### Density of states near the Fermi level, elastic constant C12, Poisson's ratio and lattice parameter a across crystals with the cubic Laves structure that contain platinum

The table below lists the density of states near the Fermi level, elastic constant C12, Poisson's ratio and lattice parameter a of 6 crystals with the cubic Laves structure that contain platinum, all calculated with PBEsol in VASP.

| crystal | DOS within 0.2 eV of the Fermi level (states/eV per atom) | C12 (GPa) | Poisson's ratio | a (Å) |
|---|---|---|---|---|
| SrPt2 | 0.7 | 105.30 | 0.3105 | 7.757 |
| CaPt2 | 0.7 | 117.63 | 0.3068 | 7.603 |
| LiPt2 | 0.4 | 119.40 | 0.2791 | 7.346 |
| YPt2 | 0.6 | 141.05 | 0.2953 | 7.591 |
| ScPt2 | 0.8 | 157.16 | 0.3005 | 7.425 |
| Cu2Pt | 0.3 | 173.85 | 0.3507 | 6.685 |

Knowing the elastic constant C12 of a crystal here does not tell you much about its Poisson's ratio, since the two are not related in any obvious way.